**Mean nearest-neighbour distance, band gap and density of crystals that contain hydrogen**

Listed here are 8 crystals that contain hydrogen together with their mean nearest-neighbour distance, band gap and density. The values were computed with PBEsol in VASP 6.6.1.

| crystal | mean nearest-neighbour distance (Å) | band gap (eV) | density (g/cm³) |
|---|---|---|---|
| SrCa3As2H2 (Fmmm) | 2.5392 | 0.00 | 3.331 |
| AlGa3Si4Pb4H4 (P3m1) | 2.0889 | 0.00 | 6.862 |
| ZrCdH3 (Cmcm) | 1.9529 | 0.00 | 6.211 |
| KNaPdH4 (I-4m2) | 1.9386 | 2.26 | 2.601 |
| LiAg3Sn2H4 (C2) | 1.8064 | 0.00 | 6.724 |
| Ca2FeH6 (Fm-3m) | 1.7822 | 1.34 | 2.834 |
| KH2N (I-4) | 1.4706 | 1.84 | 1.191 |
| Zn2SiH2O5 (Imm2) | 1.4690 | 3.18 | 3.482 |

The mean nearest-neighbour distance of LiAg3Sn2H4 is 1.8064 Å and that of Ca2FeH6 is 1.7822 Å, almost equal. Their band gap, however, differs clearly: 0.00 eV against 1.34 eV. As a tendency, the crystals whose mean nearest-neighbour distance is larger show a smaller band gap. Compared with Ca2FeH6, KNaPdH4 has a larger mean nearest-neighbour distance, 1.9386 Å against 1.7822 Å. Its band gap, however, is larger: 2.26 eV against 1.34 eV. Measured band gaps are usually larger than those obtained with PBEsol. Not all of these crystals are known to be obtainable. Such calculations cannot decide this, and some exist only in calculation.